### Calculated maximum gap near the Fermi level and substitution energy of point defects in crystals that contain oxygen

Unnamed-code calculations at the PBE level were carried out for 6 point defects in crystals that contain oxygen, and the resulting maximum gap near the Fermi level and substitution energy are tabulated below.

```
crystal,crystal structure,defect,max. gap near the Fermi level (eV),substitution energy (eV)
Ba2HfTiO6,Amm2,"F-doped, cell of 40 atoms",2.46,-0.124
Si3GeO8,Immm,"Al-doped, cell of 36 atoms",3.48,0.677
MgZnCd2S2O2,Amm2,"P-doped, cell of 32 atoms",0.67,2.477
MgZnSiGeO6,R3,"Ga-doped, cell of 40 atoms",2.89,4.505
HfSiO4,I4_1/amd,"N-doped, cell of 36 atoms",3.84,5.255
Mg2SiGeO6,R3,"In-doped, cell of 40 atoms",3.67,6.172
```

The substitution energy ranges from −0.124 eV for F-doped Ba2HfTiO6 to 6.172 eV for In-doped Mg2SiGeO6. Crystals with a higher substitution energy tend to have a larger maximum gap near the Fermi level as well.

This tendency is not followed by P-doped MgZnCd2S2O2 and F-doped Ba2HfTiO6. Although P-doped MgZnCd2S2O2 has the higher substitution energy (2.477 eV against −0.124 eV), its maximum gap near the Fermi level is smaller (0.67 eV against 2.46 eV). A mean substitution energy of 4.385 eV is found for the 3 crystals that contain magnesium, compared with 1.936 eV for the remainder. The defects are taken as neutral, and their energies refer to atoms exchanged with the pure elements.